Listed below are 11 point defects in crystals that contain cadmium together with their gap between filled and empty levels and defect formation energy. These quantities were computed at the PBEsol level, and GPAW 26.7.0 was used for all calculations.

| crystal | crystal structure | defect | gap between filled and empty levels (eV) | defect formation energy (eV) |
|---|---|---|---|---|
| Mg4ZnCdAs4 | P1 | Zn-on-As antisite (next to 1 Cd and 6 Mg), cell of 30 atoms | 0.00 | 2.6 |
| Cd2HgTe2Se | P3m1 | Cd-on-Hg antisite, cell of 24 atoms | 0.00 | −0.4 |
| Cd2TeSe | R3m | Te-on-Cd antisite (next to 3 Se and 1 Te), cell of 28 atoms | 0.48 | 2.3 |
| ZnCd5O6 | P-3m1 | Zn-on-Cd antisite (site 2 of 3), cell of 36 atoms | 0.00 | −0.3 |
| ZnCdTe2 | R3m | Zn-on-Te antisite (next to 1 Cd and 3 Zn), −3% biaxial strain in the (0001) plane, cell of 28 atoms | 0.16 | 3.3 |
| CdSe | wurtzite | Se interstitial, cell of 37 atoms | 0.17 | 2.5 |
| CdPbTe2 | Cm | Cd-on-Te antisite (site 1 of 6), cell of 24 atoms | 0.00 | 1.5 |
| HgCdTe2 | R3m | Hg-on-Te antisite (next to 1 Cd and 3 Hg), cell of 28 atoms | 0.00 | 2.0 |
| Ga4CdBi4S | Cm | Li interstitial, cell of 31 atoms | 0.00 | −0.6 |
| CdZnS2 | P-4m2 | Zn-on-S antisite, cell of 32 atoms | 0.53 | 4.1 |
| CdHg2Te2Se | P3m1 | Hg interstitial, cell of 25 atoms | 0.00 | 1.3 |

A higher defect formation energy is generally accompanied by a larger gap between filled and empty levels, although the trend is not strict. This tendency does not hold for the Zn-on-As antisite in Mg4ZnCdAs4 and the Te-on-Cd antisite in Cd2TeSe. Although the Zn-on-As antisite in Mg4ZnCdAs4 has the higher defect formation energy of the two (2.6 eV against 2.3 eV), its gap between filled and empty levels, 0.00 eV, is smaller than that of the Te-on-Cd antisite in Cd2TeSe, 0.48 eV.